**Crystals of two elements and their Fermi velocity and density of states near the Fermi level**

For 8 crystals of two elements, the Fermi velocity and density of states near the Fermi level were calculated with PBEsol, using Elk 10.4.9, and the results are collected in the following table. The calculations use structures that had previously been relaxed with r2SCAN.

```
crystal  structure  mean Fermi velocity (×10⁵ m/s)  DOS within 0.2 eV of the Fermi level (states/eV per atom)
AlCu3        Fm-3m                          11.776                                                        0.3
BP       rock salt                          10.992                                                        0.4
BP       NiAs type                          10.566                                                        0.3
ZrS      NiAs type                           3.727                                                        0.4
CuO       P4_2/mmc                           3.024                                                        0.6
TiSe       WC type                           2.107                                                        0.2
HgSe      P6_3/mmc                           2.017                                                        0.4
CdO      CsCl type                           1.561                                                        0.3
```

The Fermi velocity ranges from 1.561 ×10⁵ m/s for CdO to 11.776 ×10⁵ m/s for AlCu3. No clear connection between the density of states near the Fermi level and the Fermi velocity can be seen among these crystals.